## Maximum shift of a host atom and density of states near the Fermi level of point defects in crystals that contain tantalum, calculated values

The table lists the maximum shift of a host atom and density of states near the Fermi level of 10 point defects in crystals that contain tantalum, calculated with r2SCAN+D3(BJ) in the unnamed code.

```
crystal     crystal structure                                            defect  max. shift of a host atom (Å)  DOS within 0.4 eV of the Fermi level (states/eV per atom)
TiTaAl2                P4/mmm                      Al vacancy, cell of 31 atoms                            0.1                                                      0.593
TaWSe3S                  P3m1                 Cu interstitial, cell of 25 atoms                            0.1                                                      0.252
ZrTa5C6                 P-3m1        Ta vacancy (site 1 of 3), cell of 47 atoms                            0.1                                                      0.246
Ta3W4                      R3         W vacancy (site 2 of 2), cell of 34 atoms                            0.1                                                      0.640
TiTaMo2S8                Pmm2  S-on-Mo antisite (site 1 of 2), cell of 24 atoms                            0.2                                                      0.428
TaNb3Se4S4               P3m1                  S interstitial, cell of 37 atoms                            0.3                                                      0.574
TaNb3Se8                 P2/m        Se vacancy (site 4 of 4), cell of 23 atoms                            0.4                                                      0.565
TaSe2                P6_3/mmc                  O interstitial, cell of 25 atoms                            0.6                                                      0.405
Ta3NbSeS7                P3m1         S vacancy (site 5 of 7), cell of 35 atoms                            0.6                                                      0.554
TaSn2Se4S2               P3m1        Se vacancy (site 2 of 4), cell of 35 atoms                            0.7                                                      0.248
```

For these crystals, density of states near the Fermi level and maximum shift of a host atom vary largely independently of one another. Of the crystals listed, 6 contain selenium. Their mean maximum shift of a host atom is 0.5 Å, while that of the others is 0.1 Å.